# Summary of computed band gaps for crystals of space group Cm that contain sulfur

Calculations with optB88-vdW, carried out in VASP 6.6.1, gave the band gaps of 10 crystals of space group Cm that contain sulfur shown in the table. Prior to these calculations, the structures were relaxed with PBEsol. The mean atomic mass in the table was obtained from the chemical formula and was not a result of the calculations.

| crystal | mean atomic mass (u) | band gap (eV) |
|---|---|---|
| Cs4V2S5 | 72 | 0.0 |
| Sn2TeS | 99 | 0.0 |
| Cd5HgTe5S | 119 | 0.2 |
| Cd2Sn2SeS3 | 80 | 0.2 |
| Ge5Te2Se2S | 81 | 0.3 |
| Cs4Cr2S5 | 72 | 0.5 |
| Cd5PbSe3S3 | 92 | 0.8 |
| CsK3Se2S4 | 54 | 1.1 |
| CsK3SeS5 | 49 | 1.3 |
| CsK3S6 | 44 | 1.4 |

The mean band gap was 1.3 eV among the 3 crystals that contain potassium and 0.3 eV among those that did not. The band gap tended to be smaller where the mean atomic mass was higher, with some exceptions. Compared with Cs4V2S5, Cd5PbSe3S3 had a higher mean atomic mass (92 u against 72 u) but a larger band gap (0.8 eV against 0.0 eV), contrary to the trend.